# Distance to the site's neighbours, change in volume per atom and substitution energy in a set of sulfur-doped crystals

We calculated the distance to the site's neighbours, change in volume per atom and substitution energy of 10 sulfur-doped crystals with PET-MAD-S 1.6, using UPET 0.3.1. The results are summarized in the table.

| crystal | crystal structure | defect | mean distance to neighbours (Å) | change in volume (%) | substitution energy (eV) |
|---|---|---|---|---|---|
| In2SbN | P-4m2 | S-doped, cell of 32 atoms | 2.74 | 3.57 | −2.1 |
| Hf3NbC4 | R-3m | S-doped, cell of 32 atoms | 2.47 | 2.28 | −0.6 |
| Zr2AlC | P6_3/mmc | S-doped, cell of 32 atoms | 2.45 | 1.60 | −0.8 |
| AlIn5P6 | Pm | S-doped, cell of 24 atoms | 2.64 | 0.30 | −0.4 |
| Zn2Si2As3P | C2 | S-doped, cell of 32 atoms | 2.43 | 0.30 | 0.1 |
| In3AsPN | P3m1 | S-doped, cell of 24 atoms | 2.60 | 0.14 | −0.8 |
| Cu4BrCl3 | P3m1 | S-doped, cell of 32 atoms | 2.17 | 0.10 | 0.3 |
| TaNbP2 | Imm2 | S-doped, cell of 36 atoms | 2.54 | −0.13 | 0.0 |
| Al6SbAs4P | P3m1 | S-doped, cell of 48 atoms | 2.49 | −0.32 | −0.5 |
| InBr | Cmcm | S-doped, cell of 24 atoms | 2.87 | −3.75 | 0.9 |

On the whole, the substitution energy and the change in volume per atom move in opposite directions: a higher substitution energy mostly goes with a smaller change in volume per atom. For S-doped Zn2Si2As3P and S-doped Al6SbAs4P, the relation is reversed. The substitution energy of S-doped Zn2Si2As3P is higher (0.1 eV against −0.5 eV), but its change in volume per atom is larger (0.30 % against −0.32 %). The largest change in volume per atom in the table belongs to S-doped In2SbN, at 3.57 %, and the smallest to S-doped InBr, at −3.75 %.

The defects are neutral, and their energies are for atoms exchanged with the pure elements.